### The elastic constant C13 and density of states near the Fermi level of crystals of space group I4mm from calculation

Collected below are the elastic constant C13 and density of states near the Fermi level of 8 crystals of space group I4mm, obtained from PBEsol calculations carried out with the unnamed code.

```
crystal    C13 (GPa)  DOS within 0.2 eV of the Fermi level (states/eV per atom)
TiTaMo        135.66                                                        1.4
Ti2MoCN2      135.28                                                        0.4
TaNbVC3       125.71                                                        0.4
HfTi2N2O      117.71                                                        0.5
ZrHfCu        101.15                                                        0.5
ZrTi3Ge2       80.71                                                        0.9
BaAl2AuGe      51.57                                                        0.3
BaZn3Ga        44.21                                                        0.6
```

Across these crystals, density of states near the Fermi level and elastic constant C13 appear to vary independently of one another.